## A table of maximum shift of a host atom, defect formation energy and gap between filled and empty levels for point defects in crystals that contain zinc

Below you will find 18 point defects in crystals that contain zinc, together with their maximum shift of a host atom, defect formation energy and gap between filled and empty levels. These numbers were calculated using GPAW and PBEsol.

```
crystal      crystal structure                                                                      defect  max. shift of a host atom (Å)  defect formation energy (eV)  gap between filled and empty levels (eV)
RbZn4As3                P4/mmm                                            F interstitial, cell of 33 atoms                           0.55                          −2.4                                      0.00
Zn4Te3Se                  Amm2                                         Te-on-Se antisite, cell of 32 atoms                           0.14                           0.4                                      0.92
Zn4TeSe2S                   Pm                           Te-on-Se antisite (site 1 of 2), cell of 32 atoms                           0.14                           0.6                                      0.85
ZnGeN2                     R3m  O interstitial, −0.8% biaxial strain in the (0001) plane, cell of 29 atoms                           0.57                           1.1                                      0.00
MgZn2S3                  I-4m2                                         Zn-on-Mg antisite, cell of 30 atoms                           0.09                           1.2                                      2.28
Na2MgZnAs2               P-4m2         Na vacancy, −2% biaxial strain in the (001) plane, cell of 23 atoms                           0.12                           1.5                                      0.00
Zn3Hg3Te5Se               P3m1                                  Te vacancy (site 4 of 5), cell of 35 atoms                           0.78                           1.6                                      0.00
Zn3CdS4                   P3m1                                            S interstitial, cell of 33 atoms                           1.11                           1.8                                      1.20
ZnSe               zinc blende                                            H interstitial, cell of 33 atoms                           0.59                           2.2                                      0.00
ZnTl2GeSe4               I-42m                                                Zn vacancy, cell of 31 atoms                           0.43                           2.5                                      0.00
Zn3Cd3Te5Se               P3m1                           Cd-on-Te antisite (site 5 of 5), cell of 36 atoms                           0.87                           2.5                                      0.12
Li6ZnCl8                 Fm-3m                                           Cu interstitial, cell of 31 atoms                           0.21                           2.7                                      0.00
ZnGeP2                   P-4m2                                          P-on-Zn antisite, cell of 32 atoms                           0.08                           2.8                                      0.00
MgZnCd2O4                 P3m1                                         Cd-on-Mg antisite, cell of 32 atoms                           0.17                           3.2                                      0.02
ZnCdSeS                   P3m1                                          Cd-on-S antisite, cell of 36 atoms                           0.51                           3.9                                      0.00
Y2ZnS4                  spinel                                                 S vacancy, cell of 27 atoms                           1.16                           3.9                                      0.64
ZnTe                    P6_3mc                           Zn-on-Te antisite (site 1 of 2), cell of 32 atoms                           0.12                           4.0                                      0.00
MgZnGe2O6                   R3                                           Zn interstitial, cell of 41 atoms                           0.38                           4.5                                      0.97
```

In this table, the defect formation energy and the maximum shift of a host atom show no clear relation to each other. Of the crystals in the table, the S vacancy in Y2ZnS4 has the largest maximum shift of a host atom, at 1.16 Å, and the P-on-Zn antisite in ZnGeP2 has the smallest, at 0.08 Å.